## Table of formation energy, volume per atom and density for crystals that contain zirconium

We calculated the formation energy, volume per atom and density of 7 crystals that contain zirconium with r2SCAN, using the unnamed code, and collected the results in the table below. The mean atomic mass column is derived from the formula alone and is not part of the computed results.

| crystal | structure | mean atomic mass (u) | formation energy (eV/atom) | volume per atom (Å³) | density (g/cm³) |
|---|---|---|---|---|---|
| ZrSiGe2O8 | P2/m | 32.71 | −2.3867 | 9.9 | 5.480 |
| ZrTiSi4 | Amm2 | 41.91 | −0.5967 | 15.5 | 4.496 |
| Zr2CN | R-3m | 52.12 | −1.5597 | 12.6 | 6.880 |
| Zr2TiAl | P4/mmm | 64.32 | −0.2049 | 19.9 | 5.361 |
| ZrTa2C3 | P2_1/m | 81.53 | −0.8848 | 11.7 | 11.599 |
| ZrTiNi2 | Heusler | 64.12 | −0.3023 | 14.9 | 7.166 |
| ZrHf3Si2C2 | Pm | 88.36 | −0.4463 | 14.3 | 10.290 |

Crystals with a higher formation energy tend to have a larger volume per atom as well, though not in every case. The trend does not hold for ZrTa2C3 and Zr2CN. The formation energy is −0.8848 eV/atom for ZrTa2C3 and −1.5597 eV/atom for Zr2CN, while the volume per atom is 11.7 Å³ for ZrTa2C3, which is smaller than the 12.6 Å³ of Zr2CN.